The table lists 11 sheets that contain oxygen. For each crystal it gives the mean nearest-neighbour distance, layer spacing and band gap. All values were calculated with rVV10 in the unnamed code.

\begin{tabular}{lrrrr}
\hline
crystal & form & mean nearest-neighbour distance (Å) & layer spacing (Å) & band gap (eV) \\
\hline
Tl2O & 4 layers & 2.5784 & 6.3671 & 0.74 \\
Pt4SeS3O4 & 2 layers & 2.2538 & 4.5286 & 0.00 \\
ZnPbO2 & 4 layers & 2.1269 & 4.3250 & 0.00 \\
FeClO & 3 layers & 2.0620 & 7.7990 & 0.00 \\
CuSnO2 & 3 layers & 2.0423 & 4.3743 & 0.00 \\
Ti2PbBiO6 & 2 layers & 2.0208 & 6.3690 & 0.00 \\
PbSeO3 & 2 layers & 1.8720 & 4.2191 & 3.04 \\
ZnWO4 & 3 layers & 1.8676 & 6.3598 & 3.12 \\
ZnMoO4 & 2 layers & 1.8529 & 6.3655 & 2.67 \\
V2MoO8 & 2 layers & 1.7333 & 4.3940 & 0.73 \\
MgMn2O8 & 2 layers & 1.6526 & 5.7627 & 1.63 \\
\hline
\end{tabular}

Of all crystals here, FeClO has the largest layer spacing. Its value is 7.7990 Å. The smallest layer spacing is that of PbSeO3, at 4.2191 Å. The layer spacing does not follow the mean nearest-neighbour distance in any clear way here. FeClO has a mean nearest-neighbour distance of 2.0620 Å, and CuSnO2 one of 2.0423 Å. These are nearly equal. The layer spacing is 7.7990 Å for FeClO but 4.3743 Å for CuSnO2.